Each row of the table below is one of 8 films that contain tin. The columns give the ionisation energy, electron affinity and band gap, which we calculated with r2SCAN in VASP. As a first step, done beforehand, the crystal structures had been relaxed with PBEsol.

```json
[
  {"crystal": "SnSeS(110)", "crystal structure": "I4_1md", "film": "10.6 Å", "ionisation energy (eV)": 6.01, "electron affinity (eV)": 5.2, "band gap (eV)": 0.815},
  {"crystal": "Si2GeSn(11-20)", "crystal structure": "P3m1", "film": "4.1 Å, H-capped", "ionisation energy (eV)": 5.66, "electron affinity (eV)": 2.8, "band gap (eV)": 2.820},
  {"crystal": "Ti3Sn3Te2S10(110)", "crystal structure": "–", "film": "8 Å, Te at the surface", "ionisation energy (eV)": 5.75, "electron affinity (eV)": 5.5, "band gap (eV)": 0.265},
  {"crystal": "SnPbTe2(11-20)", "crystal structure": "R-3m", "film": "9.0 Å", "ionisation energy (eV)": 4.67, "electron affinity (eV)": 3.8, "band gap (eV)": 0.827},
  {"crystal": "NaSnN(11-20)", "crystal structure": "P6_3mc", "film": "6.6 Å", "ionisation energy (eV)": 3.51, "electron affinity (eV)": 2.6, "band gap (eV)": 0.914},
  {"crystal": "GeSn(0001)", "crystal structure": "R-3m", "film": "14.1 Å, H-capped", "ionisation energy (eV)": 4.60, "electron affinity (eV)": 4.4, "band gap (eV)": 0.236},
  {"crystal": "BaSnS2(010)", "crystal structure": "P2_1/c", "film": "18.0 Å", "ionisation energy (eV)": 3.80, "electron affinity (eV)": 1.8, "band gap (eV)": 2.040},
  {"crystal": "TiSnS4(110)", "crystal structure": "Imma", "film": "7.5 Å", "ionisation energy (eV)": 6.31, "electron affinity (eV)": 5.5, "band gap (eV)": 0.840}
]
```

Looking down the band gap column, we found the largest value for Si2GeSn(11-20) (2.820 eV) and the smallest for GeSn(0001) (0.236 eV). The electron affinity and the band gap tended to move in opposite directions. Crystals whose electron affinity was larger mostly had a band gap that was smaller. Not all crystals followed this. Compared with GeSn(0001), TiSnS4(110) had a larger electron affinity, 5.5 eV against 4.4 eV, and still a larger band gap, 0.840 eV against 0.236 eV.